Crystals of space group Pm: effective electron mass and volume per atom

For 18 crystals of space group Pm, the table gives the effective electron mass and volume per atom. These are calculated values, obtained with r2SCAN in the unnamed code.

```
crystal       electron mass (mₑ)  volume per atom (Å³)
Gd3YSc4O12                  2.36                  12.4
Cs4Sn4BrCl11                0.91                  32.9
Zr2SbAs3S12                 0.85                  29.2
Al4SnPbO8                   0.82                  14.2
Y7ScO12                     0.79                  12.6
Sc3AlN4                     0.58                  12.6
Si4GeSnN8                   0.45                  11.6
AlGaInBP4                   0.45                  19.2
KNaH2SeS                    0.38                  22.5
Y3AlN4                      0.36                  15.7
Al3GaSb2AsP                 0.35                  25.2
Al3SbAs2                    0.33                  24.9
Mg2ZnCdO4                   0.29                  12.8
AlGaIn2O6                   0.26                  11.2
MgScGaSnN4                  0.24                  13.4
Ge5SnN8                     0.23                  13.0
Ga3AlN4                     0.22                  11.1
Ga7InAs8                    0.05                  23.4
```

At 2.36 mₑ, Gd3YSc4O12 tops the table in effective electron mass, while Ga7InAs8 sits at the bottom with 0.05 mₑ. Knowing the effective electron mass of a crystal here tells you little about its volume per atom, because the two do not track each other in any clear way. Averaged over the 3 crystals that contain yttrium, the effective electron mass is 1.17 mₑ, compared with 0.43 mₑ for the rest.